# Calculated formation energy, density and mean nearest-neighbour distance for crystals that contain antimony

For 13 crystals that contain antimony, the formation energy, density and mean nearest-neighbour distance below were calculated with PBEsol in VASP.

\begin{tabular}{lrrr}
\hline
crystal & formation energy (eV/atom) & density (g/cm³) & mean nearest-neighbour distance (Å) \\
\hline
Al4SbAsP2 (Pm) & -0.36 & 3.29 & 2.4194 \\
Al4SbAsN2 (P-42m) & -0.48 & 4.15 & 2.1016 \\
Al2GaIn5Sb2P6 (Fmm2) & -0.22 & 4.62 & 2.4762 \\
Ga4SbP3 (P-43m) & -0.27 & 4.65 & 2.4106 \\
MgSb2O5 (Cmcm) & -1.67 & 5.15 & 2.0525 \\
Li2Ni3SbO8 (R-3m) & -1.33 & 5.18 & 1.9247 \\
GaIn4Sb4As (Imm2) & -0.09 & 5.66 & 2.6964 \\
CoNiSb2O6 (P4mm) & -1.02 & 6.85 & 1.9399 \\
Sn4SbAs3 (Pm-3m) & -0.05 & 6.91 & 2.9106 \\
AuSbS2 (R-3m) & -0.05 & 8.01 & 2.6854 \\
CuPd2Sb (P-6m2) & -0.09 & 9.32 & 2.6141 \\
CuAg2Sb (Pmn2\_1) & 0.08 & 9.63 & 2.8017 \\
Pt2Bi3Sb (P2\_1) & -0.30 & 12.82 & 2.7244 \\
\hline
\end{tabular}

- Where the mean nearest-neighbour distance is larger, the formation energy is mostly higher as well.
- Pt2Bi3Sb runs against this: its mean nearest-neighbour distance is larger than that of CuPd2Sb (2.7244 Å against 2.6141 Å), but its formation energy is lower (-0.30 eV/atom against -0.09 eV/atom).
- Sn4SbAs3 has the largest mean nearest-neighbour distance in the table (2.9106 Å), and Li2Ni3SbO8 has the smallest (1.9247 Å).